The minimum direct gap and ionisation energy of 6 films with (001) faces are listed below. They were computed with SIESTA 5.4.2, using PBE. The crystal structures had been relaxed with LDA before these calculations.

```
crystal,crystal structure,film,minimum direct gap (eV),ionisation energy (eV)
Ti3S2O4(001),–,"9 Å, S at the surface",0.565,5.959
Ti3O5(001),Cmcm,4.9 Å,0.888,4.504
HfWO4(001),P2_1/c,5.1 Å,1.069,4.332
TiO2(001),–,"9 Å, O at the surface",2.511,6.116
CaMoO4(001),I4_1/a,5.5 Å,3.615,7.067
SiO2(001),P4_12_12,8.6 Å,3.958,7.900
```

The minimum direct gap ranges from 0.565 eV for Ti3S2O4(001) to 3.958 eV for SiO2(001). Most crystals with a higher ionisation energy also have a larger minimum direct gap. The rule is not strict. Ti3S2O4(001) and HfWO4(001) go against this tendency. The ionisation energy of Ti3S2O4(001) is higher, 5.959 eV against 4.332 eV. Yet its minimum direct gap is smaller, 0.565 eV against 1.069 eV. The 3 crystals that contain titanium have a mean minimum direct gap of 1.321 eV. For the others, the mean is 2.881 eV.